Calculated volume per atom, net spin moment per atom and formation energy of crystals of three elements

The table below lists the volume per atom, net spin moment per atom and formation energy of 12 crystals of three elements. All values were calculated with PBE+U in VASP.

```
crystal    structure  volume per atom (Å³)  net moment per atom (μB)  formation energy (eV/atom)
Cs6Mn2O5    P4_2/mnm                  27.7                      0.00                      −1.468
EuIn6Fe6        Immm                  17.8                      0.41                       0.039
Eu2Ga9Ru5     I4/mmm                  16.7                      0.00                      −0.370
GdGa3Co2        Cmcm                  16.1                      1.20                      −0.438
Eu4Fe3B6        R-3m                  14.7                      1.74                      −0.077
Cs3Mn8O17       C2/m                  13.6                      0.89                      −1.795
Cr2Re2O9        Fdd2                  12.4                      0.00                      −1.948
BaMn4O9         Pmmn                  11.9                      0.86                      −1.992
TaCoO4        I4_1md                  11.2                      0.00                      −2.433
Ni2ReO6     P4_2/mnm                  10.8                      0.33                      −1.516
NaV7O12          R-3                  10.6                      0.60                      −2.383
Zn2FeO3         C2/c                  10.3                      0.00                      −1.577
```

- No crystal here exceeds Cs6Mn2O5 in volume per atom, which reaches 27.7 Å³, and none falls below Zn2FeO3, which comes to 10.3 Å³.
- Crystals with a larger volume per atom tend to have a higher formation energy as well.
- The volume per atom of Cs6Mn2O5 is larger than that of Eu4Fe3B6, 27.7 Å³ compared with 14.7 Å³, and still its formation energy is lower: −1.468 eV/atom for Cs6Mn2O5, −0.077 eV/atom for Eu4Fe3B6.
- A mean volume per atom of 17.7 Å³ is found for the 3 crystals that contain manganese, compared with 13.4 Å³ for all others.